**Results for crystals that contain nitrogen: effective electron mass, effective hole mass and band gap**

This table gives calculated values, not measured ones: the effective electron mass, effective hole mass and band gap of 8 crystals that contain nitrogen, obtained with rev-vdW-DF2 in Quantum ESPRESSO 7.5.

| crystal | structure | electron mass (mₑ) | hole mass (mₑ) | band gap (eV) |
|---|---|---|---|---|
| B6PN5 | P-6m2 | 0.090 | 0.1 | 0.421 |
| AlGa2BN4 | P-6m2 | 0.316 | 0.5 | 1.482 |
| AlGaB2N4 | P-6m2 | 0.772 | 0.5 | 1.278 |
| AlB3PN3 | Imm2 | 0.547 | 0.6 | 1.159 |
| Al2B4P3N3 | Amm2 | 0.638 | 0.6 | 0.614 |
| BN | Fmm2 | 0.477 | 0.9 | 3.389 |
| MoSiH4N2 | Amm2 | 1.652 | 1.0 | 1.410 |
| ScB7N8 | Cmm2 | 0.793 | 2.0 | 1.681 |

Ranking the crystals by effective electron mass and by effective hole mass gives broadly similar orders, with a larger effective electron mass usually meaning a larger effective hole mass. Counter to this tendency, the effective hole mass of AlGaB2N4 (0.5 mₑ) is smaller than that of BN (0.9 mₑ), even though the effective electron mass of AlGaB2N4 is larger (0.772 mₑ vs 0.477 mₑ). The largest effective hole mass belongs to ScB7N8 (2.0 mₑ), the smallest to B6PN5 (0.1 mₑ). Among the 3 crystals that contain phosphorus, the mean effective hole mass is 0.4 mₑ, against 1.0 mₑ for all other entries.